Calculated lattice parameter a and formation energy for crystals of space group P3m1 that contain sulfur

For 12 crystals of space group P3m1 that contain sulfur, lattice parameter a and formation energy were calculated with LDA using CP2K 2026.2 and are tabulated below. The mean atomic mass is not calculated but follows from the formula.

```
crystal         mean atomic mass (u)  a (Å)  formation energy (eV/atom)
Zn5CdS5O                        51.3   3.71                     -0.9142
Ga4Se3S                         68.5   3.68                     -0.6096
Zn3HgSeS3                       71.5   3.88                     -0.6844
Al4In4Te2Se3S3                  72.2   3.85                     -0.5623
Mo4Se5S3                        72.9   3.21                     -0.8325
ZrSnTeSeS2                      80.1   3.72                     -0.8857
ZnHgS2                          82.5   3.90                     -0.5692
Mo4Te3Se3S2                     89.0   3.32                     -0.5582
ZnHgSeS                         94.3   4.00                     -0.4909
In8Te3Se3S2                    100.1   4.06                     -0.4322
CuHgTeS                        105.9   4.01                     -0.1523
Cd3HgTe2S2                     107.1   4.33                     -0.3980
```

The largest lattice parameter a belongs to Cd3HgTe2S2, at 4.33 Å. The smallest lattice parameter a belongs to Mo4Se5S3, at 3.21 Å. On the whole, the formation energy is higher where the lattice parameter a is larger.

The trend does not hold for Zn3HgSeS3 and Mo4Te3Se3S2. Zn3HgSeS3 has the larger lattice parameter a, 3.88 Å against 3.32 Å, but its formation energy is lower, -0.6844 eV/atom against -0.5582 eV/atom. Another exception: Zn5CdS5O exceeds Mo4Se5S3 in lattice parameter a (3.71 Å against 3.21 Å), while its formation energy of -0.9142 eV/atom is lower than the -0.8325 eV/atom of Mo4Se5S3.